### Calculated minimum optical phonon frequency, maximum zone-centre phonon frequency without LO shift, formation energy and volume per atom of crystals of space group P-4m2

The following table gathers calculated minimum optical phonon frequency, maximum zone-centre phonon frequency without LO shift, formation energy and volume per atom for 20 crystals of space group P-4m2. The calculations were performed in SevenNet at the SevenNet-l3i5 level.

```
crystal,min. optical phonon at Γ (cm⁻¹),"max. phonon at Γ, no LO shift (cm⁻¹)",formation energy (eV/atom),volume per atom (Å³)
Al2O3,-248,831.6,-2.3748,10.388
ScNbO4,-168,628.2,-2.8437,10.942
LuTaO4,-158,675.8,-3.0918,11.160
ScTaO4,-148,671.6,-3.0167,10.770
HfTi2TaO8,-128,663.7,-2.9520,10.606
HfSiO4,-106,774.2,-2.6267,10.317
HfTi2NbO8,-104,660.3,-2.8821,10.708
ZrHfGe2O8,-90,717.9,-2.2805,11.001
TiTaO4,-81,624.7,-2.7390,10.456
Cu2NF,-71,538.7,-0.0971,12.020
Fe3Co3Pt2,-59,229.2,-0.1507,12.420
Zr3HfS8,-36,359.4,-1.3302,21.178
InNiSb2,30,223.3,0.0987,28.212
In4Sb3As,31,189.5,-0.1393,34.777
NaIn3P2Te2,33,317.9,-0.4102,32.369
Mn2AgPdAs2,35,241.3,-0.0842,16.644
InCuSe2,50,196.0,-0.4425,25.441
Nb4Ni3P8,55,432.0,-0.7805,13.811
Ga4AsP3,75,332.7,-0.3994,21.468
GaAlN2,245,702.6,-0.9752,11.164
```

The extremes of formation energy are found in InNiSb2 (0.0987 eV/atom) and LuTaO4 (-3.0918 eV/atom). On the whole, crystals with a higher formation energy also have a larger volume per atom, though the tendency is not without exceptions. Compare Al2O3 with LuTaO4. With -2.3748 eV/atom against -3.0918 eV/atom, Al2O3 has a higher formation energy, yet its volume per atom of 10.388 Å³ is smaller than the 11.160 Å³ of LuTaO4. The 9 crystals that contain oxygen have a mean formation energy of -2.7564 eV/atom, the remainder one of -0.4282 eV/atom. As is customary, imaginary phonon frequencies appear in the table as negative numbers. Any such value indicates that the structure in question is not stable as it stands.